## Results for the minimum direct gaps of crystals that contain arsenic

Using VASP 6.6.1 and r2SCAN, we determined the minimum direct gaps of 16 crystals that contain arsenic. The table summarizes these results. The geometries were taken from an earlier relaxation with PBEsol. Unlike the other columns, the mean atomic mass was derived from the formula rather than calculated.

```
crystal,minimum direct gap (eV),mean atomic mass (u)
CaMg2BiAs (P3m1),1.122,74.5
BaLa3As3S (P-6m2),1.456,101.4
PbSbAsO6 (P312),2.822,55.5
Ga4InSb2As3 (Cm),0.302,86.2
RuAs2 (Pnnm),0.971,83.6
CdAs (Pbca),0.826,93.7
AlGaAsP (Pm),1.758,50.7
Al2GaAs2P (Cm),1.930,50.8
Ag3AsS3 (R3c),1.692,70.7
Ga2InAs2P (I-4m2),0.889,72.5
BaMnAsF (P4/nmm),1.173,71.5
CaCd2As2 (P-3m1),0.873,82.9
Ga6As5P (P3m1),1.109,68.7
Al3AsP2 (P3m1),2.891,36.3
Al2Ga3SbAs4 (R3m),0.401,68.5
Al2InAs3 (C222),1.668,65.6
```

A larger minimum direct gap was, as a rule, accompanied by a lower mean atomic mass. The comparison of BaLa3As3S with Al2Ga3SbAs4 ran counter to this: a minimum direct gap of 1.456 eV against 0.401 eV came with a mean atomic mass of 101.4 u against 68.5 u, so the mean atomic mass of BaLa3As3S was higher. The calculations placed Al3AsP2 at the top of the range in minimum direct gap, with 2.891 eV, and Ga4InSb2As3 at the bottom, with 0.302 eV.